# Calculated bulk modulus and shear modulus for crystals of space group P4/nmm

The bulk modulus and shear modulus of 11 crystals of space group P4/nmm were calculated with PET-OMAD-S, using UPET, and are collected in the table.

| crystal | bulk modulus (GPa) | shear modulus (GPa) |
|---|---|---|
| RuWN | 325.94 | 132.8 |
| HfNbC2 | 252.37 | 161.6 |
| V2Pd | 187.92 | 50.8 |
| HfAu | 143.52 | 65.0 |
| TiAgSi2 | 128.52 | 64.0 |
| LiBe2Ge2 | 71.01 | 39.0 |
| Mg2Ge | 49.41 | 29.9 |
| KMgP | 30.35 | 20.3 |
| NaAgTe | 29.72 | 11.8 |
| KLiTe | 19.54 | 12.1 |
| CsLiTe | 16.02 | 7.9 |

The lowest bulk modulus in the table is that of CsLiTe (16.02 GPa), and the highest bulk modulus is that of RuWN (325.94 GPa). Crystals with a higher shear modulus tend to have a higher bulk modulus. Comparing HfNbC2 with RuWN gives a counterexample. The shear modulus of HfNbC2 (161.6 GPa) exceeds that of RuWN (132.8 GPa), while the bulk modulus of HfNbC2 (252.37 GPa) is lower than that of RuWN (325.94 GPa). For the 3 crystals that contain tellurium, the bulk modulus averages 21.76 GPa. The other crystals average 148.63 GPa.